I used the unnamed code with PBEsol to calculate the product of resistivity and mean free path, basal-plane Drude plasma energy and mean nearest-neighbour distance of 11 crystals that contain titanium. The table collects the results.

| crystal | resistivity × mean free path (×10⁻¹⁶ Ω m²) | basal-plane Drude plasma energy (eV) | mean nearest-neighbour distance (Å) |
|---|---|---|---|
| TiWCN (P4/mmm) | 5.5 | 8.210 | 2.13 |
| TiTa2Ru3 (P4/mmm) | 7.6 | 5.412 | 2.68 |
| Ti3Ru2Mo (P4/mmm) | 9.1 | 5.886 | 2.65 |
| TiAl3 (P4/mmm) | 9.7 | 5.107 | 2.77 |
| TiAl2Co (P4/mmm) | 9.8 | 4.371 | 2.53 |
| TiCuW (P4/nmm) | 11.2 | 4.933 | 2.62 |
| TiTaGe (I4/mmm) | 13.7 | 4.366 | 2.62 |
| TiNbMoC2 (R3m) | 14.7 | 4.121 | 2.12 |
| TiSiC (I-4m2) | 15.2 | 2.779 | 1.94 |
| Ti3C2 (P-3m1) | 15.9 | 3.423 | 2.09 |
| NaTiS2 (R-3m) | 16.3 | 4.136 | 2.54 |

In this table the largest mean nearest-neighbour distance belongs to TiAl3, with 2.77 Å, and the smallest mean nearest-neighbour distance to TiSiC, with 1.94 Å. Crystals with a larger mean nearest-neighbour distance mostly have a higher basal-plane Drude plasma energy as well. I note TiCuW and TiWCN as one departure from the rule. The mean nearest-neighbour distance of TiCuW (2.62 Å) is larger than that of TiWCN (2.13 Å), and still its basal-plane Drude plasma energy, 4.933 eV, is lower than 8.210 eV. With a mean nearest-neighbour distance of 2.13 Å for TiWCN and 2.12 Å for TiNbMoC2, the two are close in mean nearest-neighbour distance. Their basal-plane Drude plasma energy, however, is 8.210 eV and 4.121 eV.